Here are 20 lithium interstitials, with their maximum shift of a host atom and defect formation energy as calculated with PET-OMat-S using UPET 0.3.1.

```
crystal	crystal structure	defect	max. shift of a host atom (Å)	defect formation energy (eV)
Si3Ge2	Cm	Li interstitial, cell of 31 atoms	0.1	0.1
BaLiAgGeSe4	I-4	Li interstitial, cell of 33 atoms	2.1	-0.9
SiO2	P6_322	Li interstitial, cell of 37 atoms	0.5	-0.4
Si4Ge	R3m	Li interstitial, cell of 31 atoms	0.1	0.3
Mg2Ge	antifluorite	Li interstitial, cell of 25 atoms	0.1	0.2
LiAl	Fd-3m	Li interstitial, cell of 33 atoms	0.7	2.0
Zn2GeO4	I-42d	Li interstitial, cell of 29 atoms	0.3	0.0
SiGe6Sn5	P31m	Li interstitial, cell of 37 atoms	0.1	-0.4
Si4SnC5	R3m	Li interstitial, cell of 31 atoms	0.1	1.3
LiF	rock salt	Li interstitial, cell of 55 atoms	0.3	1.3
CsRbZrCl6	F-43m	Li interstitial, cell of 37 atoms	0.2	-1.0
Si3Ge3N8	R-3m	Li interstitial, cell of 29 atoms	0.2	1.7
AlGaIn2O6	R3	Li interstitial, cell of 41 atoms	0.4	0.1
BeSe	zinc blende	Li interstitial, cell of 55 atoms	0.1	0.3
BaSrTi2O6	P4mm	Li interstitial, cell of 31 atoms	0.4	0.5
GaInSbP	Pmm2	Li interstitial, cell of 33 atoms	0.1	-0.6
BeCdGe2As4	I-4	Li interstitial, cell of 33 atoms	0.1	-0.4
Al3P2N	P3m1	Li interstitial, cell of 25 atoms	0.1	-0.6
YClO	P4/nmm	Li interstitial, cell of 25 atoms	0.1	1.2
SrMgSe2	R-3m	Li interstitial, −1.5% biaxial strain in the (0001) plane, cell of 29 atoms	0.3	0.3
```

The Li interstitial in LiAl tops the list for defect formation energy with 2.0 eV, while the Li interstitial in CsRbZrCl6 comes last with -1.0 eV. Knowing the maximum shift of a host atom of a crystal here says little about its defect formation energy.

Energies of the defects, all neutral, are given for atoms exchanged with the pure elements.